**Calculated volumes per atom for crystals of two elements**

The following table gives the volumes per atom for 15 crystals of two elements. The values are results of PBE calculations run in VASP 6.6.1. The mean atomic mass in the table is not a calculated result but follows directly from the chemical formula.

| crystal | structure | mean atomic mass (u) | volume per atom (Å³) |
|---|---|---|---|
| Co2Si | Pnma | 48.65 | 10.60 |
| SbAs | rock salt | 98.34 | 24.97 |
| Al4N3 | Pm-3m | 21.42 | 9.83 |
| CdCo2 | cubic Laves | 76.76 | 13.87 |
| YNb | zinc blende | 90.91 | 31.93 |
| TaGe4 | Pm-3m | 94.29 | 25.63 |
| AsSe4 | P-43m | 78.16 | 24.18 |
| MgS | Amm2 | 28.18 | 18.63 |
| Si6As | Immm | 34.78 | 18.86 |
| AuSi2 | I4/mmm | 84.38 | 17.35 |
| VGe3 | P6/mmm | 67.21 | 21.55 |
| ScSi2 | CdI2 type | 33.71 | 17.40 |
| SnO | Cmce | 67.35 | 18.99 |
| CsC2 | CdI2 type | 52.31 | 13.89 |
| Ir2Mo3 | Pm-3m | 134.46 | 20.21 |

Crystals with a larger volume per atom tend to have a higher mean atomic mass as well, although the relation is not strict. A counterexample is provided by Si6As and CdCo2. The former has the larger volume per atom, 18.86 Å³ as opposed to 13.87 Å³, but the lower mean atomic mass, 34.78 u as opposed to 76.76 u. VGe3 and AuSi2 also depart from the tendency. The volume per atom of VGe3 is larger (21.55 Å³ compared with 17.35 Å³), but its mean atomic mass is lower, at 67.21 u against 84.38 u for AuSi2. With a volume per atom of 17.35 Å³, AuSi2 is nearly matched by ScSi2 (17.40 Å³) in this respect, yet the mean atomic mass differs markedly, being 84.38 u for AuSi2 and 33.71 u for ScSi2. The volume per atom ranges from 9.83 Å³ for Al4N3 to 31.93 Å³ for YNb.